**Results for crystals that contain bromine: mean nearest-neighbour distance, effective hole mass and longitudinal speed of sound**

For 7 crystals that contain bromine we calculated mean nearest-neighbour distance, effective hole mass and longitudinal speed of sound with r2SCAN, using GPAW, and collected the results in the table. Unlike the other columns, the mean atomic mass comes from the formula and was not calculated.

| crystal | mean atomic mass (u) | mean nearest-neighbour distance (Å) | hole mass (mₑ) | longitudinal speed of sound (km/s) |
|---|---|---|---|---|
| CsSnBr3 (cubic perovskite) | 98.3 | 3.16 | 0.062 | 2.9 |
| CuBr (zinc blende) | 71.7 | 2.45 | 0.639 | 3.5 |
| Sr2CaAsBr3 (P4/mmm) | 75.7 | 3.05 | 0.406 | 4.1 |
| CsPbBr3 (cubic perovskite) | 116.0 | 3.22 | 0.172 | 2.7 |
| Li4BrCl3 (Pm-3m) | 26.8 | 2.61 | 1.103 | 5.1 |
| AgBr (rock salt) | 93.9 | 2.90 | 0.578 | 3.0 |
| LiBr (wurtzite) | 43.4 | 2.54 | 1.160 | 3.3 |

There is a tendency for the longitudinal speed of sound to be lower in crystals whose mean atomic mass is higher. An exception appears with Sr2CaAsBr3 (mean atomic mass 75.7 u, longitudinal speed of sound 4.1 km/s) and LiBr (mean atomic mass 43.4 u, longitudinal speed of sound 3.3 km/s): the crystal with the higher mean atomic mass, Sr2CaAsBr3, has the higher longitudinal speed of sound. The highest longitudinal speed of sound in the table belongs to Li4BrCl3, at 5.1 km/s. At the other end is CsPbBr3, with 2.7 km/s.